## Fermi velocity and Debye temperature of crystals of two elements

This table shows the Fermi velocity and Debye temperature of 11 crystals of two elements. None of the values is measured: all were calculated in the unnamed code with PBEsol.

```
crystal,structure,mean Fermi velocity (×10⁵ m/s),elastic Debye temperature (K)
Mn2Al,I4/mmm,2.218,678.06
AlNi3,Cu3Au type,2.392,528.01
VN,WC type,2.551,1068.20
CoRu,Cmcm,2.572,538.98
Ni3Pd,Cu3Au type,2.622,458.80
FePd3,Cu3Au type,3.009,369.16
CuIr3,P-6m2,4.014,368.24
ThCu2,P6/mmm,4.157,235.65
AgPt,P4/mmm,5.489,236.78
PtTe2,CdI2 type,5.760,223.86
LaC2,I4/mmm,7.360,337.69
```

Crystals with a higher Fermi velocity tend to have a lower Debye temperature. An exception is LaC2. Its Fermi velocity (7.360 ×10⁵ m/s) is higher than that of ThCu2 (4.157 ×10⁵ m/s), while its Debye temperature (337.69 K) is higher than that of ThCu2 (235.65 K). VN and CoRu have nearly the same Fermi velocity (2.551 ×10⁵ m/s and 2.572 ×10⁵ m/s), but clearly different Debye temperatures: 1068.20 K and 538.98 K.